Calculated volumes per atom of crystals of space group P3m1

Listed below are the volumes per atom of 12 crystals of space group P3m1. The numbers come from calculations with PBEsol as the method and GPAW as the code. Mean atomic masses were worked out from the formulas and do not depend on the method of calculation.

| crystal | mean atomic mass (u) | volume per atom (Å³) |
|---|---|---|
| GaAl3N4 | 25.8 | 10.868 |
| AlGaIn2As4 | 78.3 | 25.454 |
| NaAgCl2 | 50.4 | 21.063 |
| Ti2Nb3CrN6 | 42.5 | 9.744 |
| Cu4Ag2AuSn | 98.2 | 15.395 |
| CsHfTlF6 | 70.0 | 18.242 |
| In4SbAs3 | 100.7 | 29.554 |
| In4Ag3Au | 122.5 | 20.260 |
| Cu5AuBr6 | 82.8 | 22.970 |
| Si7Sn5 | 65.8 | 25.634 |
| HfTaCN | 96.4 | 11.238 |
| TaWCN | 97.7 | 10.534 |

The volume per atom spans from 9.744 Å³ for Ti2Nb3CrN6 to 29.554 Å³ for In4SbAs3. Between the volume per atom and the mean atomic mass, no consistent trend can be seen here. A mean volume per atom of 10.596 Å³ is found for the 4 crystals that contain nitrogen, compared with 22.322 Å³ for all others.